## Computed formation energy and lattice parameter a in crystals of space group P6_3/mmc that contain fluorine

For 10 crystals of space group P6_3/mmc that contain fluorine, we collect here the formation energy and lattice parameter a as obtained from PBE+U calculations carried out in VASP. The column for mean atomic mass is derived from the chemical formula rather than from the calculations.

```
crystal	formation energy (eV/atom)	mean atomic mass (u)	a (Å)
K3Mn2FeF9	-2.93	30.3	6.07
K3MnCo2F9	-2.78	30.7	5.96
K3ZnNi2F9	-2.71	31.4	5.84
RbK2Mn3F9	-3.01	33.3	6.11
CsRb2Mn2F9	-2.87	41.8	6.27
Cs2KCo3F9	-2.63	43.5	6.11
Cs3Mg2MnF9	-3.34	44.9	6.21
Cs2RbMn2F9	-2.89	45.2	6.30
Cs3Ni2F9	-2.48	49.1	6.37
Cs3Zn2FeF9	-2.78	50.4	6.24
```

Among these crystals, Cs3Ni2F9 has the largest lattice parameter a, at 6.37 Å, while K3ZnNi2F9 has the smallest, at 5.84 Å. In most cases, a crystal with a larger lattice parameter a than another also has a higher mean atomic mass. An example of an exception is provided by K3Mn2FeF9 and K3ZnNi2F9. The lattice parameter a is larger for K3Mn2FeF9 (6.07 Å) than for K3ZnNi2F9 (5.84 Å), but the mean atomic mass is lower for K3Mn2FeF9, at 30.3 u against 31.4 u. The comparison of CsRb2Mn2F9 with Cs3Mg2MnF9 gives a further case of this kind. With a lattice parameter a of 6.27 Å, CsRb2Mn2F9 lies above Cs3Mg2MnF9 at 6.21 Å, and still its mean atomic mass (41.8 u) is lower than that of Cs3Mg2MnF9 (44.9 u). The mean lattice parameter a is 6.02 Å among the 5 crystals that contain potassium and 6.28 Å among the remaining ones.